Calculations with PBE+D4 in VASP were carried out for 10 crystals with the bcc structure, and the resulting density and lattice parameter a are collected in the table.

<table>
<tr><th>crystal</th><th>density (g/cm³)</th><th>a (Å)</th></tr>
<tr><td>C</td><td>3.0</td><td>2.375</td></tr>
<tr><td>Ca</td><td>1.6</td><td>4.333</td></tr>
<tr><td>Mg</td><td>1.8</td><td>3.544</td></tr>
<tr><td>Zr</td><td>6.8</td><td>3.550</td></tr>
<tr><td>Ba</td><td>3.7</td><td>4.958</td></tr>
<tr><td>Fe</td><td>8.4</td><td>2.804</td></tr>
<tr><td>Li</td><td>0.6</td><td>3.417</td></tr>
<tr><td>Cd</td><td>8.5</td><td>3.530</td></tr>
<tr><td>S</td><td>3.5</td><td>3.111</td></tr>
<tr><td>Pd</td><td>11.8</td><td>3.107</td></tr>
</table>

No clear relation between density and lattice parameter a is seen in this table. In terms of lattice parameter a, Ba comes out on top with 4.958 Å, and C at the bottom with 2.375 Å.